Computed work function and density of states near the Fermi level, films with (10-10) faces

Scope: 11 films with (10-10) faces. Quantities: work function and density of states near the Fermi level. Method: PBEsol, run in SIESTA. The geometries used here come from an earlier relaxation with PBE.

```
crystal          crystal structure    film  work function (eV)  DOS within 0.2 eV of the Fermi level (states/eV per atom)
Zr2AlN(10-10)             P6_3/mmc   8.5 Å               3.393                                                      0.708
AgAu(10-10)                   R-3m   5.9 Å               4.707                                                      0.396
HfOs2(10-10)              P6_3/mmc  13.5 Å               3.780                                                      1.137
Ti4Al2CN(10-10)              P-3m1  13.1 Å               3.244                                                      0.651
ReMo(10-10)                   R-3m   5.6 Å               4.164                                                      1.279
Zr2NbN3(10-10)               P-3m1   8.4 Å               3.237                                                      0.580
ScNbInC(10-10)              P6_3mc  14.1 Å               2.694                                                      0.588
AlW2N(10-10)              P6_3/mmc  12.3 Å               4.279                                                      0.511
TiNbC2(10-10)                 R-3m   3.6 Å               3.568                                                      0.377
NbVC2(10-10)                  R-3m   3.6 Å               3.748                                                      0.570
Li5Bi(10-10)                   R32   4.5 Å               2.312                                                      0.393
```

No clear relation between the work function and the density of states near the Fermi level is apparent in these data. The work function of HfOs2(10-10), 3.780 eV, is close to that of NbVC2(10-10), 3.748 eV. Their densities of states near the Fermi level differ clearly: 1.137 states/eV per atom against 0.570 states/eV per atom.